### Crystals of three elements and their effective hole mass, band gap and effective electron mass

We ran PBEsol calculations in VASP for 7 crystals of three elements. The table shows the resulting effective hole mass, band gap and effective electron mass.

```
crystal,structure,hole mass (mₑ),band gap (eV),electron mass (mₑ)
Cd5TeSe4,I-4m2,0.12,0.36,0.04
Cd2SeS,Pm,0.23,0.67,0.08
Mg3CdTe4,P-43m,0.34,1.81,0.15
Tl2SnSe3,P-1,0.35,0.58,0.26
Si3Ge3N8,P31c,1.39,3.54,0.37
MgHfO3,Cmce,1.42,3.26,0.56
Li2CS3,C2/c,1.89,1.45,0.85
```

If you sort the crystals by effective hole mass, you get exactly the same order as by effective electron mass. There is no exception.